### Calculated maximum zone-centre phonon frequency without LO shift, Poisson's ratio, elastic constant C44 and longitudinal speed of sound of crystals that contain neodymium

Here you will find 11 crystals that contain neodymium with their maximum zone-centre phonon frequency without LO shift, Poisson's ratio, elastic constant C44 and longitudinal speed of sound, each value calculated using PET-OMat-S as implemented in UPET.

| crystal | max. phonon at Γ, no LO shift (cm⁻¹) | Poisson's ratio | C44 (GPa) | longitudinal speed of sound (km/s) |
|---|---|---|---|---|
| Nd2AlFeO6 (Fm-3m) | 830.35 | 0.26 | 119.87 | 7.07 |
| NdNiO3 (cubic perovskite) | 658.87 | 0.26 | 79.72 | 6.21 |
| NdFeCuSi3 (P-6m2) | 411.67 | 0.28 | 67.67 | 5.76 |
| NdFeAgSi3 (P-6m2) | 407.20 | 0.36 | 43.62 | 4.59 |
| LaNdBi2 (R-3m) | 127.57 | 0.29 | 38.05 | 3.11 |
| NdIrGe3 (I4mm) | 254.25 | 0.33 | 35.15 | 4.03 |
| LaNdH6 (R-3m) | 1107.24 | 0.33 | 28.77 | 4.55 |
| NdSn2Pb (P4/mmm) | 119.38 | 0.38 | 21.42 | 2.80 |
| KNdMgHg (F-43m) | 171.84 | 0.31 | 18.33 | 2.74 |
| LiNdMgHg (F-43m) | 245.38 | 0.39 | 16.64 | 2.83 |
| RbNdMgHg (F-43m) | 150.10 | 0.31 | 12.32 | 2.48 |

At 1107.24 cm⁻¹, LaNdH6 tops the table in maximum zone-centre phonon frequency without LO shift, while NdSn2Pb sits at the bottom with 119.38 cm⁻¹. Crystals with a higher maximum zone-centre phonon frequency without LO shift tend to have a higher longitudinal speed of sound as well, though the trend has exceptions. There are exceptions, LaNdH6 among them. Its maximum zone-centre phonon frequency without LO shift (1107.24 cm⁻¹) is higher than that of NdNiO3 (658.87 cm⁻¹), while its longitudinal speed of sound (4.55 km/s) is lower than that of NdNiO3 (6.21 km/s). The 3 crystals that contain magnesium have a mean maximum zone-centre phonon frequency without LO shift of 189.11 cm⁻¹. The others average 489.57 cm⁻¹.